The table lists the distance to the site's neighbours and change in volume per atom of 11 point defects in crystals that contain tungsten. All values were calculated with PBE+D3(BJ) in VASP.

| crystal | crystal structure | defect | mean distance to neighbours (Å) | change in volume (%) |
|---|---|---|---|---|
| WMoS4 | P-6m2 | V-doped, −1% biaxial strain in the (0001) plane, cell of 24 atoms | 2.34 | -1.54 |
| W3MoSe5S3 | P3m1 | P-doped, cell of 36 atoms | 2.40 | -0.94 |
| WS2 | P6_3/mmc | N-doped, +2% biaxial strain in the (0001) plane, cell of 24 atoms | 2.03 | -0.63 |
| WMoSe4 | P-3m1 | Cl-doped, cell of 36 atoms | 2.49 | -0.52 |
| WMoSe2S2 | P-6m2 | 25% As, +1.5% biaxial strain in the (0001) plane | 2.58 | -0.44 |
| Nb2WMoS8 | P3m1 | 25% Ta | 2.45 | 0.16 |
| VWO4 | P-6m2 | N-doped, cell of 24 atoms | 1.91 | 0.21 |
| NbWSe4 | Pmma | Sb-doped, cell of 24 atoms | 2.82 | 0.34 |
| W3MoSe6S2 | P3m1 | 16.7% Sb | 2.88 | 1.46 |
| WMoTeS3 | P3m1 | Bi-doped, cell of 36 atoms | 2.90 | 2.81 |
| VWSe2S2 | P3m1 | Bi-doped, cell of 24 atoms | 2.70 | 5.28 |

The largest distance to the site's neighbours belongs to Bi-doped WMoTeS3 (2.90 Å), the smallest distance to the site's neighbours to N-doped VWO4 (1.91 Å). Crystals with a larger distance to the site's neighbours tend to have a larger change in volume per atom as well. The tendency does not hold for P-doped W3MoSe5S3 and N-doped VWO4. With 2.40 Å, P-doped W3MoSe5S3 has a larger distance to the site's neighbours than N-doped VWO4 (1.91 Å), while its change in volume per atom, -0.94 %, is smaller than that of N-doped VWO4 (0.21 %). Crystals that contain selenium (6 of them) average 2.65 Å in distance to the site's neighbours, against 2.33 Å for the remainder.